**Calculated density and volume per atom of crystals of space group P31m**

For this exercise I calculated the density and volume per atom of 15 crystals of space group P31m with PBEsol, running the unnamed code, and collected the results in the table below. The mean atomic mass in the table is not a result of the calculations. It follows from the formula alone.

| crystal | mean atomic mass (u) | density (g/cm³) | volume per atom (Å³) |
|---|---|---|---|
| Zn2CdHg3Se3S3 | 98 | 6.601 | 24.7 |
| In6PN5 | 66 | 6.496 | 16.8 |
| SiSn5C6 | 58 | 6.476 | 14.8 |
| MgCd3Cu2O6 | 49 | 5.920 | 13.7 |
| In6As5N | 90 | 5.842 | 25.5 |
| SiGe6Sn5 | 88 | 5.392 | 27.1 |
| AlGa3In2As6 | 76 | 5.186 | 24.4 |
| Al2Ga3InSb6 | 92 | 5.167 | 29.7 |
| Al3GaIn5Sb3As6 | 86 | 5.116 | 27.8 |
| Cd6SeS5 | 76 | 5.009 | 25.2 |
| ZnCd5SeS5 | 72 | 4.948 | 24.2 |
| Al2GaAg3S6 | 53 | 4.907 | 18.0 |
| Al5InSb6 | 82 | 4.527 | 30.0 |
| Mg3Zn2CdSe6 | 66 | 4.350 | 25.1 |
| Mg3Si2GeP3N3 | 28 | 2.904 | 16.0 |

On the whole, volume per atom rises with mean atomic mass in this table, though not in every case. Not every pair fits. The volume per atom of Zn2CdHg3Se3S3 is smaller than that of Al5InSb6 (24.7 Å³ against 30.0 Å³), although the mean atomic mass of Zn2CdHg3Se3S3 is higher (98 u against 82 u).

No crystal in the table has a volume per atom above that of Al5InSb6 (30.0 Å³) or below that of MgCd3Cu2O6 (13.7 Å³). I split the table into the 3 crystals that contain antimony and the remaining ones. Their mean volumes per atom are 29.2 Å³ and 21.3 Å³.